This table brings together 6 crystals of space group R-3c and reports their shear modulus, lattice parameter c and density, which we compute with SevenNet-l3i5+D3(BJ) in SevenNet 0.13.0.

| crystal | shear modulus (GPa) | c (Å) | density (g/cm³) |
|---|---|---|---|
| NaBiO3 | 38.99 | 14.0144 | 6.9 |
| CdGeO3 | 64.50 | 13.0062 | 7.3 |
| LuScO3 | 40.73 | 14.3178 | 6.8 |
| LiAsO3 | 23.74 | 14.3759 | 4.0 |
| TaCuO3 | 53.32 | 14.2254 | 8.8 |
| Ca4PdS6 | 24.46 | 13.3333 | 3.4 |

- As a rule, the crystals with the higher shear modulus also show the higher density.
- One exception involves CdGeO3 and TaCuO3. Although CdGeO3 has the higher shear modulus, with 64.50 GPa against 53.32 GPa, its density of 7.3 g/cm³ is lower than that of TaCuO3, 8.8 g/cm³.
- LiAsO3 has the lowest shear modulus of the set and CdGeO3 the highest, with 23.74 GPa and 64.50 GPa.